### Crystals that contain gold: band gap and longitudinal speed of sound

We compute the band gap and longitudinal speed of sound of 8 crystals that contain gold with r2SCAN+rVV10, using VASP 6.6.1, and collect the results in the table.

```
crystal  structure  band gap (eV)  longitudinal speed of sound (km/s)
CsAu     CsCl type           1.18                                 2.0
RbAu     CsCl type           0.38                                 2.1
Au4BrN       P-43m           1.25                                 2.7
Au3Pd        P-6m2           0.00                                 3.5
MgAu     CsCl type           0.00                                 3.7
InAuO2        R-3m           0.24                                 4.4
Nb3Au        Pm-3n           0.00                                 5.1
Nb6AuPt       Pm-3           0.00                                 5.4
```

A higher longitudinal speed of sound tends to go with a smaller band gap in this set. An exception is InAuO2, whose longitudinal speed of sound of 4.4 km/s is higher than that of Au3Pd (3.5 km/s), while its band gap, 0.24 eV, is larger than that of Au3Pd, 0.00 eV.